### Results for films with (11-20) faces: work function and density of states near the Fermi level

Using LDA in VASP 6.6.1, we obtain the work function and density of states near the Fermi level of 13 films with (11-20) faces. The table below lists the results. For the structures, we rely on a prior relaxation with PBEsol.

```
crystal,crystal structure,film,work function (eV),DOS within 0.2 eV of the Fermi level (states/eV per atom)
PtTeSe(11-20),P3m1,5.9 Å,5.347,0.345
CoPdO2(11-20),R-3m,5.6 Å,5.149,0.760
IrRu(11-20),WC type,9.5 Å,5.080,1.377
Ni2SbAs(11-20),P-6m2,11.3 Å,4.996,0.594
Al2PN(11-20),R-3m,4.7 Å,4.980,0.317
Mo5Si2C3(11-20),–,"7 Å, Si at the surface",4.979,0.600
NiCu(11-20),WC type,3.7 Å,4.915,1.595
Al3CoCu(11-20),P3m1,6.1 Å,4.857,0.548
Al5NiCuPt2(11-20),P3m1,8.1 Å,4.771,0.525
WN(11-20),WC type,14.2 Å,4.765,0.501
Al4NiRu(11-20),R-3m,8.1 Å,4.687,0.469
TiSnSe(11-20),P3m1,8.4 Å,4.673,0.869
InBiSbAs(11-20),R3m,4.1 Å,4.438,0.374
```

The work function ranges from 4.438 eV for InBiSbAs(11-20) to 5.347 eV for PtTeSe(11-20). Across the table, the work function gives no clear indication of the density of states near the Fermi level.